Calculated density and mean nearest-neighbour distance for 16 crystals that contain magnesium. Method: HISS. Code: unnamed code.

```
crystal	density (g/cm³)	mean nearest-neighbour distance (Å)
MgSiO3 (Cmcm)	4.2	1.831
MgO (wurtzite)	2.9	1.965
MgBeSi2As4 (I-4)	3.9	2.347
MgBeGe2As4 (I-4)	4.5	2.360
MgZnS2 (P3m1)	3.0	2.363
MgS (wurtzite)	2.1	2.444
Mg2Sc6C (Fm-3m)	2.8	2.472
MgHg4S5 (I-4m2)	6.6	2.516
MgHg4Se5 (I-4m2)	7.2	2.630
MgZnSi (half-Heusler)	3.5	2.630
Mg3ZnSi2 (Pn-3m)	2.7	2.696
MgNi2Te3 (P6_322)	7.1	2.703
Mg2Si (antifluorite)	2.0	2.741
MgTe (zinc blende)	3.8	2.793
BaMgSi3 (I-4m2)	3.7	2.804
MgHg4Te5 (I-4m2)	7.1	2.812
```

Mean nearest-neighbour distance runs from 1.831 Å for MgSiO3 up to 2.812 Å for MgHg4Te5. Mean nearest-neighbour distance shows no clear dependence on density in these rows. MgHg4S5 2.516 Å, MgHg4Se5 2.630 Å, MgHg4Te5 2.812 Å. Going down the group, mean nearest-neighbour distance increases each time.